### Computed formation energy, density of states near the Fermi level and mean nearest-neighbour distance for crystals of space group C2/m

Each row is one of 18 crystals of space group C2/m, with its formation energy, density of states near the Fermi level and mean nearest-neighbour distance as calculated with PBEsol in VASP.

| crystal | formation energy (eV/atom) | DOS within 0.2 eV of the Fermi level (states/eV per atom) | mean nearest-neighbour distance (Å) |
|---|---|---|---|
| Mn2CoIr | -0.027 | 1.48 | 2.4316 |
| Mn3Fe4Ni | 0.104 | 1.34 | 2.4103 |
| Co5Rh | 0.062 | 1.29 | 2.4427 |
| Fe4Ni | 0.035 | 1.13 | 2.4093 |
| CoAgAu2 | 0.226 | 1.02 | 2.6986 |
| VBiTe4 | -0.103 | 0.83 | 2.8965 |
| Ti2Cr2C3 | -0.596 | 0.66 | 1.9775 |
| TaNbRe2 | -0.174 | 0.56 | 2.7277 |
| CoNiAu2Sn4 | -0.237 | 0.51 | 2.5920 |
| ZrW3N4 | -0.513 | 0.49 | 2.1148 |
| LaCoSb3 | -0.429 | 0.45 | 2.5702 |
| AuPd3Sn4 | -0.467 | 0.45 | 2.7153 |
| WMo3N4 | -0.583 | 0.44 | 2.1582 |
| Ti2WSi6 | -0.490 | 0.39 | 2.6138 |
| AlFeSb2O6 | -1.587 | 0.30 | 1.9234 |
| Co2PtSnO4 | -1.055 | 0.27 | 1.9448 |
| Ag2Au3Sn | -0.063 | 0.23 | 2.8323 |
| Na4NiPdAs4 | -0.386 | 0.18 | 2.6342 |

Most of the time, the crystal with the higher density of states near the Fermi level is also the one with the higher formation energy. Take Ti2Cr2C3 and Ag2Au3Sn, though. The density of states near the Fermi level of Ti2Cr2C3 is higher, 0.66 states/eV per atom to 0.23 states/eV per atom, but its formation energy, at -0.596 eV/atom, is lower than the -0.063 eV/atom of Ag2Au3Sn. If we look down the density of states near the Fermi level column, Mn2CoIr has the highest density of states near the Fermi level, 1.48 states/eV per atom, while Na4NiPdAs4 has the lowest density of states near the Fermi level, 0.18 states/eV per atom.